# Crystals of four elements: computed density, mean nearest-neighbour distance and formation energy

Below are 14 crystals of four elements with their density, mean nearest-neighbour distance and formation energy. The values were calculated with PBEsol, using VASP. The mean atomic mass is not an output of the calculations but is fixed by the formula.

| crystal | structure | density (g/cm³) | mean nearest-neighbour distance (Å) | mean atomic mass (u) | formation energy (eV/atom) |
|---|---|---|---|---|---|
| Mg2Zn2OF6 | Pmmn | 4.390 | 1.98 | 28.12 | −2.7441 |
| Ti6AlSiC4 | P-6m2 | 4.468 | 2.20 | 32.53 | −0.8818 |
| KInH2S2 | Pm | 3.024 | 1.88 | 36.68 | −0.4529 |
| Sr2MgMoO6 | I4/m | 5.332 | 2.06 | 39.15 | −2.7740 |
| ScTa2AlO8 | P1 | 7.497 | 1.93 | 46.82 | −3.1183 |
| Al8Sb3AsP4 | R3m | 3.392 | 2.43 | 48.75 | −0.3089 |
| Sr6AlInN6 | P-6 | 4.579 | 2.23 | 53.68 | −0.7236 |
| Zr2HfTaO8 | C222 | 6.720 | 2.04 | 55.82 | −3.2878 |
| CaSn2PbO6 | R3m | 7.109 | 2.10 | 58.07 | −1.8469 |
| MnGaFeAs | P2_1 | 8.416 | 2.35 | 63.86 | −0.1828 |
| HfTi2WSi4 | Pm | 7.963 | 2.48 | 71.30 | −0.6446 |
| Zn6Te2Se3S | P3m1 | 5.357 | 2.44 | 76.37 | −0.5581 |
| PdIr3SiGe3 | Pm | 12.686 | 2.44 | 116.13 | −0.4913 |
| Zn2CdHgTe4 | Cm | 6.391 | 2.68 | 119.27 | −0.3216 |

The mean nearest-neighbour distance ranges from 1.88 Å for KInH2S2 to 2.68 Å for Zn2CdHgTe4. As a tendency, a higher mean atomic mass goes with a larger mean nearest-neighbour distance. An exception is ScTa2AlO8: its mean atomic mass is higher than that of Ti6AlSiC4 (46.82 u against 32.53 u), yet its mean nearest-neighbour distance is smaller (1.93 Å against 2.20 Å).